We calculate the effective hole mass and maximum zone-centre phonon frequency without LO shift of 17 crystals that contain strontium. We use r2SCAN and run the calculations in the unnamed code. The table below shows the results.

| crystal | structure | hole mass (mₑ) | max. phonon at Γ, no LO shift (cm⁻¹) |
|---|---|---|---|
| SrSe | rock salt | 0.47 | 136 |
| SrO | rock salt | 0.90 | 214 |
| SrCa2As2 | P-3m1 | 0.61 | 219 |
| Sr3SeS2 | P-3m1 | 0.59 | 259 |
| Sr2ZnAsP | Cmc2_1 | 0.35 | 260 |
| BaSr3O4 | Pm-3m | 0.89 | 304 |
| SrAg2S2 | I4_1/amd | 0.51 | 339 |
| BaSrO2 | R-3m | 1.14 | 411 |
| Sr6SnO8 | Fm-3m | 1.33 | 505 |
| SrCd2O3 | Immm | 1.09 | 560 |
| Sr2SiO4 | I4/mmm | 1.20 | 622 |
| SrMoTeO6 | P312 | 1.51 | 703 |
| Sr3Bi2O8 | R-3m | 0.94 | 732 |
| Sr2TaBiO6 | Pmm2 | 1.16 | 787 |
| SrTiAl2O6 | I-42m | 1.06 | 808 |
| Sr2ZrHfO6 | Fm-3m | 1.30 | 867 |
| BaSrO4 | Cmmm | 2.64 | 928 |

As a rule, a higher maximum zone-centre phonon frequency without LO shift comes with a larger effective hole mass. The rule is a tendency, not a law. Sr6SnO8 has a maximum zone-centre phonon frequency without LO shift of 505 cm⁻¹ and an effective hole mass of 1.33 mₑ. SrTiAl2O6 has a higher maximum zone-centre phonon frequency without LO shift, 808 cm⁻¹. Its effective hole mass, 1.06 mₑ, is nonetheless smaller. This pair goes against the trend.